### A table of density of states near the Fermi level and volume per atom for crystals of space group Pm-3m that contain carbon

Here we have 16 crystals of space group Pm-3m that contain carbon, and for each one the table lists the density of states near the Fermi level and volume per atom, all calculated with SCAN in VASP 6.6.1.

\begin{tabular}{lrr}
\hline
crystal & DOS within 0.2 eV of the Fermi level (states/eV per atom) & volume per atom (Å³) \\
\hline
Sc3CdC & 1.11 & 18.693 \\
V4CN3 & 0.76 & 8.684 \\
ScAg3C & 0.75 & 16.139 \\
La3TlC & 0.53 & 28.470 \\
ScHg3C & 0.48 & 20.096 \\
La3PbC & 0.48 & 28.435 \\
Y3PbC & 0.45 & 23.531 \\
ScCd3C & 0.42 & 19.641 \\
Ta4CN3 & 0.41 & 10.648 \\
In4CN3 & 0.32 & 12.861 \\
Zr4CN3 & 0.29 & 12.273 \\
ZrRu3C & 0.27 & 13.349 \\
Hf4CN3 & 0.26 & 11.570 \\
Lu3AlC & 0.14 & 20.783 \\
Lu3InC & 0.11 & 21.225 \\
Lu3TlC & 0.08 & 21.050 \\
\hline
\end{tabular}

Knowing the volume per atom of one of these crystals wouldn't let us guess its density of states near the Fermi level with any confidence. Of all the crystals here, La3TlC gives the largest volume per atom, 28.470 Å³, and V4CN3 the smallest volume per atom, 8.684 Å³.